We calculated the distance to the site's neighbours and maximum atomic spin moment of 11 point defects in crystals that contain silicon with PBEsol. The calculations used the unnamed code. The table gives the results.

| crystal | crystal structure | defect | mean distance to neighbours (Å) | max. spin moment of an atom (μB) |
|---|---|---|---|---|
| WSi2 | I4/mmm | Mn-doped, cell of 27 atoms | 2.6113 | 3.1 |
| MnCo2Si | Heusler | Sn-doped, cell of 32 atoms | 2.5202 | 2.9 |
| NbNiSi | half-Heusler | Fe-doped, cell of 24 atoms | 2.4485 | 2.8 |
| LaFeSi | P4/nmm | Mn-doped, cell of 24 atoms | 2.3536 | 1.5 |
| SiC | wurtzite | 4.17% Au | 2.1210 | 0.4 |
| ScInSi2O7 | C2 | Ga-doped, cell of 33 atoms | 1.8276 | 0.3 |
| Mg2SiO4 | P-3m1 | 25% In | 2.0312 | 0.2 |
| SiO2 | P3_221 | 8.33% Au | 1.9263 | 0.2 |
| ZrSiO4 | Imm2 | 12.5% Sb, −1.5% biaxial strain in the (110) plane | 1.9783 | 0.2 |
| Si3N4 | P6_3/m | Sb-doped, cell of 42 atoms | 2.0350 | 0.2 |
| SiGe3O8 | C2 | Al-doped, cell of 24 atoms | 1.7520 | 0.2 |

For distance to the site's neighbours, Mn-doped WSi2 stands at the top with 2.6113 Å. Al-doped SiGe3O8 stands at the bottom with 1.7520 Å. A trend links the two properties. When the maximum atomic spin moment is larger, the distance to the site's neighbours is usually larger as well. Compare Ga-doped ScInSi2O7 with Mg2SiO4 with 25% In. The maximum atomic spin moment of Ga-doped ScInSi2O7 is larger, at 0.3 μB against 0.2 μB. But its distance to the site's neighbours is smaller, at 1.8276 Å against 2.0312 Å. The 5 crystals that contain oxygen have a mean distance to the site's neighbours of 1.9031 Å. The others have a mean of 2.3483 Å.